### The Fermi velocities of crystals of space group P3m1 that contain carbon

Calculations with PBE in SIESTA 5.4.2 give the Fermi velocities of 8 crystals of space group P3m1 that contain carbon, collected in the table. These calculations start from structures relaxed with PBEsol. The mean atomic mass requires no calculation, as the formula determines it.

| crystal | mean atomic mass (u) | mean Fermi velocity (×10⁵ m/s) |
|---|---|---|
| VFeC | 39.60 | 2.29 |
| TiNbCN | 41.70 | 2.47 |
| NbVCN | 42.47 | 2.82 |
| TiMoC | 51.94 | 2.08 |
| ZrNbCN | 52.54 | 4.90 |
| HfTiCN | 63.09 | 3.22 |
| VGeSnC | 63.57 | 3.04 |
| TaGeSnC | 96.08 | 4.47 |

Among these crystals, the Fermi velocity of ZrNbCN is highest, at 4.90 ×10⁵ m/s. That of TiMoC is lowest, at 2.08 ×10⁵ m/s. Crystals with a higher Fermi velocity tend to have a higher mean atomic mass as well. The trend does not hold for TiNbCN and TiMoC. Although the Fermi velocity of TiNbCN is higher (2.47 ×10⁵ m/s versus 2.08 ×10⁵ m/s), its mean atomic mass, 41.70 u, is lower than that of TiMoC, 51.94 u. The 3 crystals that contain titanium have a mean Fermi velocity of 2.59 ×10⁵ m/s, the others one of 3.50 ×10⁵ m/s.